# Computed effective electron mass, volume per atom and band gap of crystals that contain zinc

We look at 16 crystals that contain zinc in this table. The effective electron mass, volume per atom and band gap were calculated with PBE, using VASP 6.6.1. The column for mean atomic mass needs no calculation. The formula gives it directly.

```
crystal        structure  electron mass (mₑ)  volume per atom (Å³)  band gap (eV)  mean atomic mass (u)
Mg2ZnCd4HgTe8       Imm2               0.060                34.970           0.61                   112
MgZn2Te2Se          P3m1               0.096                28.946           0.55                    82
CaZnAsI             Pmm2               0.222                36.429           1.14                    77
Mg2Zn3Cd2Se7         R3m               0.103                26.309           0.85                    73
Zn4TeSe2S            I-4               0.102                24.077           1.15                    72
ZnPdPb2O6             R3               1.490                13.323           0.37                    68
Zn4PbS5            I-4m2               0.723                22.749           1.29                    63
ZnPtO3              Cmcm               0.969                10.760           1.09                    62
Ta2ZnO6         P4_2/mnm               0.949                11.853           2.85                    58
K2Zn3P2Br2          Ima2               0.280                28.677           2.16                    55
Mg2ZnCdS4             Cm               0.215                23.070           2.23                    44
Zn2GeO3               C2               0.809                12.807           1.98                    42
MgZnCl4         I4_1/amd               0.305                21.137           1.61                    39
Mg3Zn5O8            Imm2               0.251                12.868           1.65                    33
Ca4ZnO5           I4/mmm               0.464                13.450           2.44                    31
Mg8ZnCdO10          C2/m               0.318                10.107           2.62                    27
```

In most cases a larger volume per atom goes with a smaller effective electron mass. Take ZnPdPb2O6 and Mg8ZnCdO10. The volume per atom of ZnPdPb2O6 is larger, 13.323 Å³ against 10.107 Å³. But its effective electron mass is larger, 1.490 mₑ against 0.318 mₑ.

Zn4PbS5 and Mg3Zn5O8 are another exception. Zn4PbS5 has the larger volume per atom (22.749 Å³ against 12.868 Å³). Yet its effective electron mass is larger: 0.723 mₑ against 0.251 mₑ. Compare ZnPdPb2O6 with Ca4ZnO5. The volume per atom is almost equal (13.323 Å³ and 13.450 Å³). The effective electron mass is not: 1.490 mₑ for ZnPdPb2O6, 0.464 mₑ for Ca4ZnO5.